This table holds the density, formation energy and bulk modulus that I calculated for 6 crystals that contain lanthanum. The calculations were done with PBE in VASP.

| crystal | structure | density (g/cm³) | formation energy (eV/atom) | bulk modulus (GPa) |
|---|---|---|---|---|
| LaPtBi | half-Heusler | 10.661 | -1.0451 | 78 |
| LaBi3 | Cu3Au type | 10.042 | -0.5639 | 52 |
| La3Sn | Cu3Au type | 6.924 | -0.4873 | 43 |
| La4PN3 | Pm-3m | 6.162 | -1.1565 | 100 |
| La3AlGe | Pm-3m | 4.574 | -0.1044 | 39 |
| Li3LaSbP | P3m1 | 4.226 | -0.9329 | 47 |

As a rule, the formation energy is lower where the bulk modulus is higher, though not in every case. An exception is LaBi3: its bulk modulus (52 GPa) is higher than that of Li3LaSbP (47 GPa), yet its formation energy (-0.5639 eV/atom) is higher than that of Li3LaSbP (-0.9329 eV/atom). As is usual for PBE, the volumes are expected to be slightly larger than measured and the densities slightly lower.